Calculated with r2SCAN in VASP, the band gaps of 16 crystals that contain aluminium are collected in the table below. Structures used here come from an earlier relaxation with PBE. From the formula alone follows the mean atomic mass, which is therefore not a calculated quantity.

| crystal | structure | band gap (eV) | mean atomic mass (u) |
|---|---|---|---|
| AlGa2As2N | I-4m2 | 0.22 | 55.05 |
| ScAlGa2O6 | Cm | 3.33 | 30.74 |
| Al3GaAs3P | R3m | 1.56 | 50.80 |
| ScAlGaInSe6 | Cm | 0.98 | 73.03 |
| YAl2In3N6 | Cm | 1.24 | 47.61 |
| Al6Cu2Ru | P-3m1 | 0.00 | 43.34 |
| Al4Bi2SbP | P3m1 | 0.00 | 84.83 |
| Al2GaB3P3N3 | P31m | 1.31 | 24.25 |
| Mg4Al6SO12 | I-43m | 4.64 | 21.01 |
| Al3NiRu2 | Pmmm | 0.00 | 56.96 |
| BaSrAlGa7 | Cm | 0.00 | 74.00 |
| Al2Ga2SbAs3 | Cmm2 | 0.75 | 67.49 |
| AlInO3 | I4/mcm | 1.19 | 37.96 |
| La2YAlO6 | P4/mmm | 2.31 | 48.97 |
| LuScAl2O6 | R32 | 4.54 | 36.99 |
| AlPt | R-3m | 0.00 | 111.03 |

The 5 crystals that contain oxygen have a mean band gap of 3.20 eV, the others one of 0.55 eV. Crystals with a higher mean atomic mass mostly have a smaller band gap. With a mean atomic mass of 73.03 u, ScAlGaInSe6 exceeds Al6Cu2Ru (43.34 u) in this respect, yet the band gap of ScAlGaInSe6, 0.98 eV, is larger than that of Al6Cu2Ru, 0.00 eV.